The bulk modulus, longitudinal speed of sound and shear modulus given here for 11 crystals that contain nickel came from SevenNet-l3i5 calculations run in SevenNet 0.13.0.

```
crystal            bulk modulus (GPa)  longitudinal speed of sound (km/s)  shear modulus (GPa)
CoNi2Sn2S2 (C2/m)                  72                               3.915                25.35
FeNi2Pt (P-6m2)                   161                               4.526                65.62
CoNiPt2 (P2/m)                    246                               4.720                74.82
Ni2Cu3 (C2/m)                     159                               5.083                55.77
Ni3IrSi4 (Pmc2_1)                 173                               5.564                49.65
Ni2SiGe (P2_1/m)                  163                               5.636                45.66
Fe2NiIr (P2/m)                    291                               5.648                81.52
YCoNi3B (C222)                    159                               5.676                61.10
Co3Ni5 (P2/m)                     215                               6.227               103.19
FeCoNiSi6 (Imm2)                  180                               6.710                30.70
CoNiB2 (P2_1/m)                   296                               7.533                87.36
```

Of all entries, Co3Ni5 had the highest shear modulus, at 103.19 GPa, and CoNi2Sn2S2 the lowest, at 25.35 GPa. Where the shear modulus was higher, the bulk modulus was mostly higher too.

Not every pair followed it. YCoNi3B had a higher shear modulus than FeCoNiSi6 (61.10 GPa against 30.70 GPa), but a bulk modulus of 159 GPa, which was lower than the 180 GPa of FeCoNiSi6. Averaged over the 3 crystals that contain silicon, the shear modulus was 42.00 GPa. For the remaining crystals the mean was 69.34 GPa.

These calculations did not show whether all of these crystals can be made, and some of them exist only on paper.